### The density of states near the Fermi level, density and volume per atom of crystals that contain tellurium

In this section we look at 8 crystals that contain tellurium, whose density of states near the Fermi level, density and volume per atom were calculated with PBEsol in VASP and are given in the table below. The mean atomic mass listed in the table follows from the formula of each crystal and does not depend on the calculations.

| crystal | structure | DOS within 0.2 eV of the Fermi level (states/eV per atom) | mean atomic mass (u) | density (g/cm³) | volume per atom (Å³) |
|---|---|---|---|---|---|
| CdAu2GeTe4 | Amm2 | 0.4 | 136 | 7.3 | 31.023 |
| Mn4Te3Se | Pm-3m | 0.7 | 85 | 6.6 | 21.317 |
| FeCoTe2 | Imm2 | 0.9 | 92 | 9.0 | 17.101 |
| Zn3TeSe2 | P-3m1 | 0.3 | 80 | 6.7 | 19.754 |
| ZnHg3Te3Se | P4/mmm | 0.5 | 141 | 9.3 | 25.217 |
| In3Te3N | P-62m | 0.6 | 106 | 6.9 | 25.626 |
| NaAgB2Te4 | I422 | 0.1 | 83 | 6.1 | 22.386 |
| CuBiTe2 | P3m1 | 0.4 | 132 | 6.9 | 31.564 |

In most cases, a crystal with a higher mean atomic mass also has a larger volume per atom, though this should be read as a tendency rather than a strict rule. The tendency does not hold for FeCoTe2 and NaAgB2Te4. With a higher mean atomic mass (92 u against 83 u), FeCoTe2 still has a smaller volume per atom (17.101 Å³ against 22.386 Å³). The crystals ZnHg3Te3Se and CuBiTe2 also go against the tendency. With 141 u against 132 u, ZnHg3Te3Se has the higher mean atomic mass of the two, but its volume per atom (25.217 Å³) is smaller than the 31.564 Å³ of CuBiTe2. The volume per atom is largest for CuBiTe2, where it reaches 31.564 Å³, and smallest for FeCoTe2, where it comes to 17.101 Å³.